## Computed elastic constant C12, basal-plane Drude plasma energy and c-axis product of resistivity and mean free path for crystals of three elements

The table below lists the elastic constant C12, basal-plane Drude plasma energy and c-axis product of resistivity and mean free path of 7 crystals of three elements, calculated at the r2SCAN level with the unnamed plane-wave code.

| crystal | structure | C12 (GPa) | basal-plane Drude plasma energy (eV) | c-axis product of resistivity and mean free path (×10⁻¹⁶ Ω m²) |
|---|---|---|---|---|
| SrCdSi | P-6m2 | 36.6 | 3.099 | 42.587 |
| Ta3GaRu2 | P4/mmm | 111.0 | 4.758 | 36.193 |
| HfNbC2 | P-6m2 | 129.1 | 4.106 | 19.097 |
| Cu2PtRh | P4mm | 141.3 | 5.955 | 11.534 |
| VWN2 | P-6m2 | 176.1 | 5.285 | 7.128 |
| TaMoC2 | P-6m2 | 216.9 | 5.195 | 22.342 |
| CuRuW2 | I4/mmm | 299.2 | 5.880 | 13.542 |

In general, a higher basal-plane Drude plasma energy goes along with a higher elastic constant C12 in this set. Not all pairs follow the trend. For Cu2PtRh, the basal-plane Drude plasma energy is higher than for TaMoC2 (5.955 eV against 5.195 eV), while the elastic constant C12 of Cu2PtRh (141.3 GPa) is lower than that of TaMoC2 (216.9 GPa).